Minimum direct gap, surface energy, electron affinity and ionisation energy of films that contain oxygen

The following table gives calculated minimum direct gap, surface energy, electron affinity and ionisation energy for 8 films that contain oxygen. The calculations used RPBE and were carried out in SIESTA.

```
crystal	crystal structure	film	minimum direct gap (eV)	surface energy (J/m²)	electron affinity (eV)	ionisation energy (eV)
Ta2O5(010)	Cmmm	19.7 Å	1.865	0.5	4.39	5.325
TiO2(100)	P4_2/mnm	9.2 Å	2.414	0.4	4.88	7.294
SiGeO4(110)	I4_1md	4.3 Å	2.757	0.6	5.69	8.444
ZnP2O6(001)	C2/c	9.5 Å	2.626	0.9	4.43	7.059
In2O3(10-11)	R-3c	9.2 Å	0.743	1.2	5.54	6.281
SiO2(100)	rutile	6.3 Å	4.396	0.9	4.23	8.610
GeO2(0001)	P3_221	7.7 Å	2.368	0.7	5.64	7.957
ZrSiO4(110)	I4_1/amd	9.4 Å	4.213	1.0	3.50	7.520
```

Of the crystals listed, SiO2(100) has the largest minimum direct gap (4.396 eV) and In2O3(10-11) has the smallest minimum direct gap (0.743 eV). In most rows, a higher ionisation energy is paired with a larger minimum direct gap. Treat this as a tendency, not a rule. A counterexample: GeO2(0001) (ionisation energy 7.957 eV, minimum direct gap 2.368 eV) and ZnP2O6(001) (ionisation energy 7.059 eV, minimum direct gap 2.626 eV). The ionisation energy of GeO2(0001) is higher, yet its minimum direct gap is smaller. For the 3 crystals that contain silicon, the mean minimum direct gap comes to 3.789 eV. For all others it comes to 2.003 eV.